The substitution energy and change in volume per atom of 18 gold-doped crystals have been calculated with r2SCAN, using VASP. The results are collected in the following table.

\begin{tabular}{lrrrr}
\hline
crystal & crystal structure & defect & substitution energy (eV) & change in volume (\%) \\
\hline
Mg3CuO4 & Pm-3m & Au-doped, cell of 32 atoms & 8.8 & 3.68 \\
MgScGaO4 & R3m & Au-doped, cell of 28 atoms & 7.9 & 2.76 \\
SiC & P6\_3mc & Au-doped, cell of 32 atoms & 6.3 & 2.62 \\
RuB2 & Pmmn & Au-doped, cell of 24 atoms & 4.6 & 2.41 \\
CoNiSi4 & P4/mmm & Au-doped, cell of 24 atoms & 2.5 & 3.96 \\
AlIr & CsCl type & Au-doped, cell of 32 atoms & 2.5 & 1.19 \\
Ta2Si & I4/mcm & Au-doped, cell of 24 atoms & 2.1 & 1.77 \\
YRh2Si2 & I4/mmm & Au-doped, cell of 25 atoms & 1.9 & 0.88 \\
PtSn2 & fluorite & Au-doped, cell of 24 atoms & 1.3 & 1.39 \\
Al2CuPt & P4mm & Au-doped, cell of 32 atoms & 1.1 & 0.58 \\
SrZn2P2 & P-3m1 & Au-doped, cell of 30 atoms & 1.1 & 0.55 \\
Cu2HgSnS4 & I-42m & Au-doped, cell of 32 atoms & 0.6 & -1.09 \\
AlPt3 & P4/mbm & Au-doped, cell of 32 atoms & 0.6 & 0.47 \\
V3Pd & Pm-3n & Au-doped, cell of 32 atoms & 0.3 & 0.48 \\
Pt & hcp & Au-doped, cell of 36 atoms & 0.3 & 0.32 \\
Y3Pd4 & R-3 & Au-doped, cell of 28 atoms & 0.1 & 0.56 \\
TiPd2 & I4/mmm & Au-doped, cell of 27 atoms & 0.0 & 0.59 \\
Li2InNi & F-43m & Au-doped, cell of 32 atoms & -0.6 & 0.03 \\
\hline
\end{tabular}

A tendency is seen for the change in volume per atom to rise with the substitution energy: a higher substitution energy mostly goes with a larger change in volume per atom. This tendency is not followed by Au-doped Cu2HgSnS4 and Au-doped TiPd2. Although Au-doped Cu2HgSnS4 has the higher substitution energy (0.6 eV, compared with 0.0 eV for Au-doped TiPd2), its change in volume per atom of -1.09 % is smaller than the 0.59 % of Au-doped TiPd2. Averaged over the 4 crystals that contain silicon, the change in volume per atom is 2.31 %, while the remaining crystals average 0.99 %. The defect energies are calculated for neutral defects, with atoms exchanged with the pure elements.